The table below gives the calculated maximum atomic spin moment, work function and surface energy of 7 films with (11-20) faces, obtained with LDA in VASP 6.6.1.

```
crystal,crystal structure,film,max. spin moment of an atom (μB),work function (eV),surface energy (J/m²)
CoIr(11-20),R-3m,7.8 Å,1.48,4.96,3.3
NiPt(11-20),R-3m,6.7 Å,0.77,5.17,2.6
NiPd(11-20),R-3m,6.6 Å,0.83,4.93,2.3
NaFeO2(11-20),R-3m,4.3 Å,2.75,3.61,1.4
CoAg(11-20),WC type,7.9 Å,1.64,4.58,1.3
MnBi(11-20),NiAs type,8.3 Å,3.36,4.39,1.0
TiClF(11-20),P6_3/mmc,4.0 Å,1.01,4.41,0.4
```

In most cases a crystal with a larger maximum atomic spin moment has a smaller work function. Not every pair fits. CoIr(11-20) has a maximum atomic spin moment of 1.48 μB and NiPd(11-20) one of 0.83 μB, yet the work function of CoIr(11-20) (4.96 eV) is larger than that of NiPd(11-20) (4.93 eV). Of these crystals, NiPt(11-20) has the largest work function, at 5.17 eV, whilst NaFeO2(11-20) has the smallest work function, at 3.61 eV.